Crystals of space group Im-3m that contain tungsten: formation energy and volume per atom

The table below lists the formation energy and volume per atom of 14 crystals of space group Im-3m that contain tungsten, calculated with r2SCAN in the unnamed code.

| crystal | formation energy (eV/atom) | volume per atom (Å³) |
|---|---|---|
| Au5W3 | 0.80 | 16.8 |
| Au3W5 | 0.71 | 16.4 |
| Au7W | 0.43 | 17.3 |
| W3Mo5 | 0.00 | 15.7 |
| Nb3W5 | −0.05 | 16.6 |
| TaW7 | −0.05 | 16.1 |
| TiW7 | −0.06 | 15.8 |
| V3W5 | −0.09 | 14.8 |
| Ta3W5 | −0.10 | 16.5 |
| WMo3O12 | −2.03 | 13.6 |
| W3MoO12 | −2.19 | 13.7 |
| Li3W4O12 | −2.25 | 11.9 |
| Na3W4O12 | −2.32 | 12.1 |
| K3W4O12 | −2.34 | 12.4 |

The volume per atom and the formation energy broadly follow each other in this table: where one is larger, the other is mostly higher. Against the tendency, the formation energy of Ta3W5 is lower than that of W3Mo5 (−0.10 eV/atom against 0.00 eV/atom), even though Ta3W5 has the larger volume per atom (16.5 Å³ against 15.7 Å³). The largest volume per atom belongs to Au7W, at 17.3 Å³. The smallest belongs to Li3W4O12, at 11.9 Å³.